Calculations with PBEsol+D3 in SIESTA 5.4.2 gave the Young's modulus, longitudinal speed of sound and density of the 8 crystals that contain antimony in this table. The mean atomic mass needs no calculation of the crystal. The formula gives it.

| crystal | structure | Young's modulus (GPa) | longitudinal speed of sound (km/s) | mean atomic mass (u) | density (g/cm³) |
|---|---|---|---|---|---|
| CuSbN2 | I-42d | 97.32 | 5.255 | 53.33 | 6.683 |
| Ga2SbP | P-4m2 | 98.42 | 4.887 | 73.05 | 5.042 |
| K2BiSbO6 | R3 | 72.30 | 4.451 | 50.49 | 5.099 |
| CsKAgSbCl6 | F-43m | 39.83 | 4.145 | 61.43 | 3.611 |
| AlInSbP | P3m1 | 74.43 | 4.692 | 73.63 | 4.513 |
| Al3SbAsP | P3m1 | 93.15 | 5.755 | 51.43 | 3.556 |
| Al2SbAs | P3m1 | 83.69 | 5.170 | 62.66 | 4.005 |
| InSb | zinc blende | 53.55 | 3.575 | 118.29 | 5.695 |

As a tendency, the Young's modulus is higher where the longitudinal speed of sound is higher. Al3SbAsP breaks this tendency: its longitudinal speed of sound is higher than that of Ga2SbP (5.755 km/s against 4.887 km/s), yet its Young's modulus is lower (93.15 GPa against 98.42 GPa). Ga2SbP has the highest Young's modulus in the table, 98.42 GPa. CsKAgSbCl6 has the lowest Young's modulus, 39.83 GPa. Averaged over the 3 crystals that contain phosphorus, the Young's modulus is 88.67 GPa, against 69.34 GPa for the others.